Crystals of space group R-3m compared by Fermi velocity, density of states near the Fermi level and shear modulus

Collected below are 9 crystals of space group R-3m and their Fermi velocity, density of states near the Fermi level and shear modulus, each value the result of a PBEsol calculation in Quantum ESPRESSO.

| crystal | mean Fermi velocity (×10⁵ m/s) | DOS within 0.2 eV of the Fermi level (states/eV per atom) | shear modulus (GPa) |
|---|---|---|---|
| Ca2N | 4.6 | 0.3 | 15.9 |
| Li | 7.7 | 0.5 | 5.5 |
| Zr2CO | 6.8 | 0.3 | 122.9 |
| Mg | 10.2 | 0.4 | 19.5 |
| Pd | 2.3 | 2.3 | 43.5 |
| Zr2CN | 8.2 | 0.3 | 181.9 |
| Rh | 4.1 | 1.5 | 139.0 |
| Ti2CO | 4.9 | 0.4 | 147.7 |
| LiPd | 7.3 | 0.3 | 37.7 |

Zr2CN tops the list for shear modulus with 181.9 GPa, while Li comes last with 5.5 GPa. No clear pattern links shear modulus and Fermi velocity among these crystals.